Here are the band gaps of 11 crystals of space group Cc, as obtained from PBEsol calculations with VASP. All geometries come from an earlier relaxation with PBE. The mean atomic mass is not a calculated result. It follows directly from the chemical formula. The calculations do not settle whether each of these crystals can be made. Some are paper structures only.

```
crystal	mean atomic mass (u)	band gap (eV)
SiGeN2O	28.95	3.6
ZrTiN2O	36.62	1.6
Ga2S3	47.13	1.5
BaSeS	82.79	1.0
InHgAsS3	81.09	0.8
AlGa2As3	65.20	0.6
Li2CrO3	18.98	0.0
NiPtSi2	77.49	0.0
MgMnZnN3	31.11	0.0
Nb4AsP3	67.43	0.0
Au2BiSbTe4	154.38	0.0
```

Sorting by band gap does not put the mean atomic mass in any recognizable order. For the 3 crystals that contain nitrogen, the mean band gap comes to 1.7 eV, compared with 0.5 eV for all other entries.